Below are 14 crystals that contain chlorine with their density, minimum direct gap and mean nearest-neighbour distance, as calculated in the unnamed plane-wave code with r2SCAN.

| crystal | density (g/cm³) | minimum direct gap (eV) | mean nearest-neighbour distance (Å) |
|---|---|---|---|
| LaSc2S4Cl (P4/mmm) | 2.8 | 0.985 | 2.552 |
| LiCuBrCl (P3m1) | 3.6 | 1.698 | 2.384 |
| ThCl4 (I4_1/amd) | 4.5 | 4.195 | 2.731 |
| PbCl2 (Pnma) | 5.8 | 4.446 | 2.853 |
| Ca2BrCl3 (P-6m2) | 2.1 | 4.554 | 2.686 |
| Pb5Br8Cl2 (P4/n) | 6.3 | 2.970 | 3.062 |
| ZnPb2Cl6 (I4/mmm) | 5.3 | 3.418 | 2.658 |
| KSn2Cl5 (I4/mcm) | 3.3 | 3.359 | 2.727 |
| GaCl2 (Pnna) | 2.8 | 4.220 | 2.337 |
| SrNiCl6 (R-3m) | 3.1 | 0.329 | 2.327 |
| ScZn2Te3Cl (P-6m2) | 5.8 | 0.867 | 2.771 |
| Cs3La3Si2Cl4 (Cc) | 3.6 | 0.963 | 3.062 |
| In2AuCl3 (P-3m1) | 5.3 | 1.578 | 2.977 |
| Ca5Br8Cl2 (P4/n) | 3.6 | 5.005 | 2.922 |

For these crystals, knowing the minimum direct gap tells you little about the density. For ThCl4 and GaCl2 the minimum direct gap is nearly the same (4.195 eV vs. 4.220 eV), but the density differs noticeably (4.5 g/cm³ vs. 2.8 g/cm³). The minimum direct gap ranges from 0.329 eV for SrNiCl6 up to 5.005 eV for Ca5Br8Cl2.